Using CP2K, I obtained the ionisation energy, electron affinity and minimum direct gap of 12 films with (11-20) faces at the PBE+D3 level. These calculated values are listed in the table. I took the crystal structures from earlier relaxations performed with PBEsol.

| crystal | crystal structure | film | ionisation energy (eV) | electron affinity (eV) | minimum direct gap (eV) |
|---|---|---|---|---|---|
| LaAgO2(11-20) | R-3m | 7.6 Å | 4.188 | 1.683 | 2.818 |
| LaAlO3(11-20) | R-3c | 10.7 Å | 6.236 | 2.594 | 3.642 |
| Si3GeSn2(11-20) | P3m1 | 4.1 Å, H-capped | 5.026 | 2.995 | 2.031 |
| Mg2ZnS3(11-20) | P-3m1 | 3.6 Å | 5.546 | 3.519 | 2.026 |
| Zn3Cd2Te2S3(11-20) | R3m | 6.1 Å | 5.569 | 3.658 | 1.924 |
| GaIn4As3P2(11-20) | R3m | 8.4 Å | 5.026 | 3.931 | 1.095 |
| CdHgTeSe(11-20) | R3m | 6.7 Å | 5.129 | 3.991 | 1.138 |
| Al2PN(11-20) | R3m | 10.3 Å | 4.914 | 4.109 | 0.806 |
| InAlN2(11-20) | P3m1 | 9.9 Å | 5.315 | 4.220 | 1.095 |
| Al2AsP(11-20) | R3m | 9.9 Å | 5.432 | 4.577 | 1.256 |
| AlGa2As3(11-20) | P3m1 | 6.0 Å | 5.132 | 4.901 | 0.558 |
| Al2InP3(11-20) | P3m1 | 5.9 Å | 5.640 | 5.081 | 0.605 |

The minimum direct gap and the electron affinity broadly run against each other in this table. A larger minimum direct gap usually comes with a smaller electron affinity. The trend breaks down for Al2AsP(11-20) relative to GaIn4As3P2(11-20). Its minimum direct gap is larger, at 1.256 eV against 1.095 eV, but its electron affinity is larger, at 4.577 eV against 3.931 eV. Splitting the table, the 4 crystals that contain phosphorus average 0.941 eV in minimum direct gap, while the others average 1.904 eV. In this set, the minimum direct gap is largest for LaAlO3(11-20) and smallest for AlGa2As3(11-20), at 3.642 eV and 0.558 eV respectively.